## Table of band gap and formation energy for crystals of space group P3 that contain oxygen

Band gap and formation energy of 12 crystals of space group P3 that contain oxygen, from PBE calculations in GPAW 26.7.0. The mean atomic mass is not a calculated result. It follows from the formula.

| crystal | mean atomic mass (u) | band gap (eV) | formation energy (eV/atom) |
|---|---|---|---|
| K3SO2 | 30.23 | 1.731 | -1.04 |
| GeSn3O8 | 46.40 | 2.075 | -1.35 |
| SiGe2PbO8 | 42.38 | 1.721 | -1.54 |
| SiGeSn2O8 | 38.84 | 2.558 | -1.70 |
| SiGe2SnO8 | 35.00 | 2.967 | -1.75 |
| K4TaSbO6 | 46.26 | 3.008 | -1.85 |
| Si2SnCO8 | 26.24 | 2.637 | -1.88 |
| Ba3Zn3AsPTeO14 | 46.33 | 2.619 | -2.01 |
| Si2GeSnO8 | 31.29 | 2.790 | -2.04 |
| HfSiGe2O8 | 39.99 | 3.591 | -2.23 |
| ZrSiGe2O8 | 32.71 | 3.628 | -2.24 |
| TiSi2CO8 | 20.34 | 3.716 | -2.30 |

Of all entries, TiSi2CO8 has the largest band gap and SiGe2PbO8 the smallest band gap, with 3.716 eV and 1.721 eV. Mostly, a crystal with a larger band gap has a lower formation energy.

An exception is SiGe2SnO8: its band gap is larger than that of Ba3Zn3AsPTeO14 (2.967 eV against 2.619 eV), yet its formation energy is higher (-1.75 eV/atom against -2.01 eV/atom). For the 8 crystals that contain silicon, the mean band gap is 2.951 eV, compared with 2.358 eV for the rest.